Below are the longitudinal speed of sound and density of 7 crystals of space group Cm that contain lead. These were computed, not measured. We used MACE-MPA-0 as run in MACE.

| crystal | longitudinal speed of sound (km/s) | density (g/cm³) |
|---|---|---|
| Si5GePb2 | 3.71 | 5.15 |
| SiGePb | 3.31 | 6.17 |
| Ge3Pb | 3.31 | 6.42 |
| Zr2SnPb3O9 | 4.76 | 7.87 |
| Sn4Pb2Se5S | 3.29 | 6.48 |
| Cu4Hg2GePbSe2S6 | 3.62 | 5.92 |
| GeSn3Pb4 | 2.41 | 6.98 |

The highest density belonged to Zr2SnPb3O9. It came to 7.87 g/cm³. The lowest belonged to Si5GePb2, at 5.15 g/cm³. Knowing the longitudinal speed of sound did not help to predict the density here. The two were not clearly related. Among the crystals that contain tin, 3 in all, the density averaged 7.11 g/cm³. The remaining crystals averaged 5.92 g/cm³.

A calculation of this kind says nothing on whether a crystal can be made. Some of these are known only on paper.